# Calculated substitution energy, distance to the site's neighbours and change in volume per atom of strontium-doped crystals that contain nitrogen

The table below lists the substitution energy, distance to the site's neighbours and change in volume per atom of 7 strontium-doped crystals that contain nitrogen, as calculated with PBEsol in the unnamed code.

```
crystal    crystal structure                      defect  substitution energy (eV)  mean distance to neighbours (Å)  change in volume (%)
ScCu2N2Cl              P-6m2  Sr-doped, cell of 24 atoms                       3.6                           2.4371                  3.80
YN                 rock salt  Sr-doped, cell of 54 atoms                       3.5                           2.5522                  0.82
Y3Sc2InN6               P3m1  Sr-doped, cell of 36 atoms                       3.5                           2.5086                  1.21
LaN3O6                   R3m  Sr-doped, cell of 50 atoms                       2.4                           2.6465                  0.75
MoN                 P6_3/mmc  Sr-doped, cell of 32 atoms                       1.8                           2.3534                  2.84
CaPdBN                P4/nmm  Sr-doped, cell of 64 atoms                       0.3                           2.6609                  0.58
WN                   WC type  Sr-doped, cell of 36 atoms                      -0.2                           2.3685                  3.13
```

By and large, the change in volume per atom falls as the distance to the site's neighbours rises in this table, so that a larger distance to the site's neighbours usually means a smaller change in volume per atom. An exception is Sr-doped ScCu2N2Cl: its distance to the site's neighbours is larger than that of Sr-doped MoN (2.4371 Å against 2.3534 Å), yet its change in volume per atom is larger (3.80 % against 2.84 %).

All defects considered here are neutral. Their energies are given for atoms exchanged with the pure elements.